The table below lists the formation energy and volume per atom of 13 crystals that contain phosphorus, which we calculate with optB88-vdW in VASP. We take the mean atomic mass from the formula, not from the calculations.

| crystal | formation energy (eV/atom) | volume per atom (Å³) | mean atomic mass (u) |
|---|---|---|---|
| B4PN3 (P-43m) | -0.67 | 7.40 | 15 |
| B2PN (P-6m2) | 0.06 | 12.53 | 17 |
| Al4PN3 (P-43m) | -1.17 | 12.78 | 23 |
| Ga4PN3 (P-43m) | -0.36 | 13.75 | 44 |
| Al2B2PN3 (P-6m2) | 0.86 | 15.41 | 19 |
| Nb4CoP (P4/mcc) | -0.42 | 15.88 | 77 |
| GaB2As2P (P3m1) | 0.03 | 16.16 | 45 |
| Ta2AsP (Pc) | -0.69 | 16.88 | 117 |
| Hf4CoP (P4/mcc) | -0.63 | 17.89 | 134 |
| In4PN3 (P-43m) | 0.05 | 18.30 | 67 |
| MgSiP2 (I-42d) | -0.49 | 21.10 | 29 |
| AlGaIn2As2P2 (Fmm2) | -0.34 | 24.83 | 67 |
| GaIn2As2P (P3m1) | -0.24 | 26.50 | 80 |

The table places GaIn2As2P at one end of the volume per atom range, with 26.50 Å³, and B4PN3 at the other, with 7.40 Å³. In most cases, a higher mean atomic mass goes together with a larger volume per atom. The tendency does not hold for Nb4CoP and MgSiP2. With 77 u against 29 u, Nb4CoP has the higher mean atomic mass, yet its volume per atom (15.88 Å³) is smaller than that of MgSiP2 (21.10 Å³). Averaging the volume per atom gives 23.21 Å³ over the 3 crystals that contain indium and 14.98 Å³ over the others.